# Crystals of space group R3 that contain germanium compared by band gap, effective electron mass and volume per atom

For 8 crystals of space group R3 that contain germanium, the band gap, effective electron mass and volume per atom were calculated in VASP at the r2SCAN level and are listed below. The mean atomic mass is not a calculated result. It follows directly from the formula.

\begin{tabular}{lrrrr}
\hline
crystal & band gap (eV) & electron mass (mₑ) & volume per atom (Å³) & mean atomic mass (u) \\
\hline
Hg2Ge2N3Cl3 & 0.553 & 0.13 & 17.3 & 69.5 \\
Si13Ge & 0.773 & 0.26 & 20.3 & 31.3 \\
Si5Ge2SnC4 & 0.822 & 0.37 & 14.3 & 37.7 \\
Cd2Ge2N3Cl3 & 1.430 & 0.21 & 16.7 & 51.8 \\
Zn2Ge2N3Cl3 & 1.651 & 0.25 & 14.7 & 42.4 \\
ZnCdSiGeO6 & 3.141 & 0.28 & 10.2 & 37.4 \\
Si3Ge3N8 & 3.608 & 0.36 & 10.4 & 29.6 \\
MgZrCdGeO6 & 3.744 & 0.38 & 11.2 & 39.7 \\
\hline
\end{tabular}

The largest band gap in the table belongs to MgZrCdGeO6 (3.744 eV), the smallest to Hg2Ge2N3Cl3 (0.553 eV). By and large, band gap decreases as volume per atom increases across these crystals. Compare MgZrCdGeO6 with ZnCdSiGeO6. The volume per atom of MgZrCdGeO6 is larger (11.2 Å³ against 10.2 Å³), yet its band gap (3.744 eV) is larger than that of ZnCdSiGeO6 (3.141 eV).